Volume per atom and density of states near the Fermi level of crystals that contain mercury

In this exercise we look at 9 crystals that contain mercury. Their volume per atom and density of states near the Fermi level were calculated with PBEsol, using Quantum ESPRESSO, and are listed in the table.

```
crystal            volume per atom (Å³)  DOS within 0.2 eV of the Fermi level (states/eV per atom)
Mg2HgO3 (I4/mmm)                   11.5                                                        0.1
Au6HgSn (R-3m)                     18.2                                                        0.3
Hg2F (CdI2 type)                   18.2                                                        0.2
Zr3Hg (Pm-3n)                      21.0                                                        0.8
LiCdHg6 (P4/mmm)                   21.5                                                        0.3
InHg2 (I4/mmm)                     24.1                                                        0.3
CaHg5 (P6/mmm)                     25.2                                                        0.4
Hg5Te4Se (I4/mmm)                  26.4                                                        0.5
K2HgAs (P6_3/mmc)                  30.8                                                        0.7
```

Zr3Hg has the highest density of states near the Fermi level in the table, 0.8 states/eV per atom, and Mg2HgO3 the lowest, 0.1 states/eV per atom. A larger volume per atom mostly goes with a higher density of states near the Fermi level in this table. The tendency does not hold for CaHg5 and Zr3Hg: CaHg5 has the larger volume per atom, 25.2 Å³ against 21.0 Å³, but a lower density of states near the Fermi level, 0.4 states/eV per atom against 0.8 states/eV per atom.